Computed with LDA (VASP 6.6.1): Young's modulus, mean nearest-neighbour distance and density for 6 crystals that contain silicon. The mean atomic mass needs no calculation, just the formula.

| crystal | structure | Young's modulus (GPa) | mean atomic mass (u) | mean nearest-neighbour distance (Å) | density (g/cm³) |
|---|---|---|---|---|---|
| Cd2Si | antifluorite | 48 | 84.30 | 2.73 | 6.702 |
| Mg6SiTe2C | Fm-3m | 89 | 44.11 | 2.42 | 3.581 |
| NiSi2 | fluorite | 147 | 38.29 | 2.32 | 4.952 |
| NiRuSi2 | P2_1 | 279 | 53.98 | 2.35 | 7.606 |
| Co3NiSi2 | P2_1/m | 299 | 48.61 | 2.27 | 7.982 |
| WSi2 | I4/mmm | 480 | 80.00 | 2.58 | 10.032 |

The mean atomic mass and the mean nearest-neighbour distance tend to move together: higher mean atomic mass, larger mean nearest-neighbour distance. One exception is NiRuSi2. Its mean atomic mass is higher than that of Mg6SiTe2C (53.98 u vs 44.11 u), but its mean nearest-neighbour distance is smaller (2.35 Å vs 2.42 Å). The mean nearest-neighbour distance ranges from 2.27 Å for Co3NiSi2 to 2.73 Å for Cd2Si.